# Summary of outward shift of the neighbours and maximum shift of a host atom for point defects in crystals that contain sulfur

Calculated values of outward shift of the neighbours and maximum shift of a host atom are given below for 11 point defects in crystals that contain sulfur. All were obtained with PET-OMat-S in UPET.

```
crystal    crystal structure                                                                                     defect  mean outward shift of neighbours (Å)  max. shift of a host atom (Å)
Sn2SeS                  R-3m                                                Sn vacancy (next to 6 Se), cell of 31 atoms                                   0.1                           0.11
MgAl2S4               spinel                                                        Al-on-Mg antisite, cell of 28 atoms                                  -0.1                           0.11
MnGa2S4                  I-4                                                 Ga vacancy (site 1 of 2), cell of 34 atoms                                   0.0                           0.15
Zn2TeS                 P-4m2                                                               Zn vacancy, cell of 31 atoms                                  -0.1                           0.40
Sb2S3                      –                                          Sb vacancy (3-fold site), sheet, cell of 29 atoms                                   0.3                           1.21
Pb2SeS                  R-3m               S-on-Se antisite, +1.5% biaxial strain in the (0001) plane, cell of 28 atoms                                  -0.1                           0.05
AlGaIn2S6                 R3                                          Al-on-In antisite (site 2 of 2), cell of 30 atoms                                  -0.1                           0.17
Cd2HgS3                 P3m1  Hg-on-Cd antisite (site 2 of 2), −1% biaxial strain in the (0001) plane, cell of 24 atoms                                   0.0                           0.02
CdHgSeS                  R3m                Hg-on-Se antisite, −3% biaxial strain in the (0001) plane, cell of 28 atoms                                   0.0                           0.79
ReTeS                  F-43m                                                         S-on-Re antisite, cell of 24 atoms                                  -0.2                           0.21
Zn3SeS2                  R3m                                                 Zn vacancy (site 1 of 6), cell of 35 atoms                                   0.0                           0.17
```

No consistent tendency linking the outward shift of the neighbours to the maximum shift of a host atom is observed in the table. Values of the maximum shift of a host atom range from 0.02 Å for the Hg-on-Cd antisite in Cd2HgS3 to 1.21 Å for the Sb vacancy in Sb2S3.